## Calculated volume per atom and density across crystals that contain silicon

Covered here: 11 crystals that contain silicon, each with its volume per atom and density as calculated by PBE in VASP 6.6.1.

```
crystal	structure	volume per atom (Å³)	density (g/cm³)
NiPd3Si2Ge2	Pm	15.2	7.929
Ni4SiGe3	Pm	13.4	7.447
VMnFe2Co2Si2	P-4m2	11.1	7.298
ZrTiNb2Si4	Pmmn	16.1	5.620
Si3Ge2PbC2	Pm	17.5	5.461
Co3RuSi8	Pm-3m	13.4	5.180
HfSi4C5	P3m1	11.6	5.034
ZrSi2GeO8	P2/m	9.7	4.976
TiSi2SnO8	Pmmm	9.9	4.924
Si5C7	Cm	9.8	3.156
SiSnS4	I-4	26.7	2.852
```

Between density and volume per atom, the table shows no evident link. Mean atomic mass over volume per atom gives the density. For mass in u and volume in Å³, a factor of 1.6605 converts the result to g/cm³. Values of volume per atom range from 9.7 Å³ for ZrSi2GeO8 up to 26.7 Å³ for SiSnS4.